Computed band gap and density for crystals that contain lead

The following table gives calculated band gap and density for 7 crystals that contain lead. The calculations used HSE06+D3 and were carried out in VASP 6.6.1.

| crystal | band gap (eV) | density (g/cm³) |
|---|---|---|
| PbH22C16Br6N2F2 (P-1) | 2.147 | 2.6 |
| BaPbO2 (Pmc2_1) | 2.429 | 8.0 |
| Ba3PbO4 (Amm2) | 2.710 | 7.0 |
| BaPb3O4 (Pm) | 2.915 | 8.7 |
| PbO (Pbcm) | 3.063 | 9.2 |
| PbH9C3Cl (P2_1/m) | 5.128 | 2.8 |
| PbH3F (Pnma) | 5.629 | 4.6 |

Comparing the density column with the band gap column, we find no clear pattern between the two. Of the crystals listed, PbO has the highest density (9.2 g/cm³) and PbH22C16Br6N2F2 has the lowest density (2.6 g/cm³). Splitting the table by whether the crystals contain oxygen gives a mean density of 8.2 g/cm³ for those 4 crystals and 3.3 g/cm³ for the rest.